The table below lists the surface energy, mean nearest-neighbour distance, density of states near the Fermi level and work function of 7 films with (110) faces, all calculated with WC in SIESTA.

```
crystal       crystal structure    film  surface energy (J/m²)  mean nearest-neighbour distance (Å)  DOS within 0.2 eV of the Fermi level (states/eV per atom)  work function (eV)
Ti(110)                     fcc  14.3 Å                  2.225                                2.794                                                      1.614                2.67
NiCu(110)                P4/mmm  14.0 Å                  2.519                                2.445                                                      1.598                4.87
LuS(110)              rock salt   9.4 Å                  1.349                                2.616                                                      0.665                2.73
LiPd2Sb(110)            Heusler   6.8 Å                  1.002                                2.633                                                      0.351                4.14
TiMoN(110)               I4_1md   7.4 Å                  3.098                                1.985                                                      0.855                3.12
FeN(110)            zinc blende   7.5 Å                  1.767                                1.777                                                      0.559                5.02
Al3Rh(110)               P4/mmm   6.0 Å                  1.730                                2.614                                                      0.643                4.36
```

As a rule, though not without exceptions, a crystal with a higher surface energy in this table also has a higher density of states near the Fermi level. An exception to this trend shows up with TiMoN(110) and Ti(110). Although TiMoN(110) has the higher surface energy of the two (3.098 J/m² against 2.225 J/m²), its density of states near the Fermi level is lower, at 0.855 states/eV per atom against 1.614 states/eV per atom. Ti(110) stands out with the highest density of states near the Fermi level in the table (1.614 states/eV per atom), and LiPd2Sb(110) has the lowest density of states near the Fermi level (0.351 states/eV per atom).